## Results for crystals of space group P-43m that contain nitrogen: density, mean nearest-neighbour distance and band gap

Using VASP with LAK, we obtained the density, mean nearest-neighbour distance and band gap of 11 crystals of space group P-43m that contain nitrogen, listed in the table below.

```json
[
  {"crystal": "ScAl3N4", "density (g/cm³)": 3.3, "mean nearest-neighbour distance (Å)": 1.94, "band gap (eV)": 4.01},
  {"crystal": "Sc3AlN4", "density (g/cm³)": 3.3, "mean nearest-neighbour distance (Å)": 2.01, "band gap (eV)": 3.00},
  {"crystal": "AlIn3N4", "density (g/cm³)": 6.1, "mean nearest-neighbour distance (Å)": 2.02, "band gap (eV)": 1.03},
  {"crystal": "GaIn3N4", "density (g/cm³)": 6.5, "mean nearest-neighbour distance (Å)": 2.07, "band gap (eV)": 0.46},
  {"crystal": "In4P3N", "density (g/cm³)": 5.0, "mean nearest-neighbour distance (Å)": 2.39, "band gap (eV)": 0.28},
  {"crystal": "Al3SbN4", "density (g/cm³)": 4.3, "mean nearest-neighbour distance (Å)": 1.98, "band gap (eV)": 0.00},
  {"crystal": "TiAl3N4", "density (g/cm³)": 3.5, "mean nearest-neighbour distance (Å)": 1.92, "band gap (eV)": 0.00},
  {"crystal": "Al3AsN4", "density (g/cm³)": 3.7, "mean nearest-neighbour distance (Å)": 1.95, "band gap (eV)": 0.00},
  {"crystal": "In4As3N", "density (g/cm³)": 5.6, "mean nearest-neighbour distance (Å)": 2.44, "band gap (eV)": 0.00},
  {"crystal": "Ga4Sb3N", "density (g/cm³)": 5.5, "mean nearest-neighbour distance (Å)": 2.34, "band gap (eV)": 0.00},
  {"crystal": "In4Sb3N", "density (g/cm³)": 5.6, "mean nearest-neighbour distance (Å)": 2.53, "band gap (eV)": 0.00}
]
```

The density and the mean nearest-neighbour distance tend to move together. Where the density is higher, the mean nearest-neighbour distance is mostly larger too. AlIn3N4 and In4P3N go against this tendency. AlIn3N4 has the higher density (6.1 g/cm³ against 5.0 g/cm³), yet its mean nearest-neighbour distance, 2.02 Å, is smaller than that of In4P3N, 2.39 Å.

The mean nearest-neighbour distance is largest for In4Sb3N at 2.53 Å and smallest for TiAl3N4 at 1.92 Å. Along In4P3N 2.39 Å, In4As3N 2.44 Å, In4Sb3N 2.53 Å, where a single element moves down its group, the mean nearest-neighbour distance rises steadily.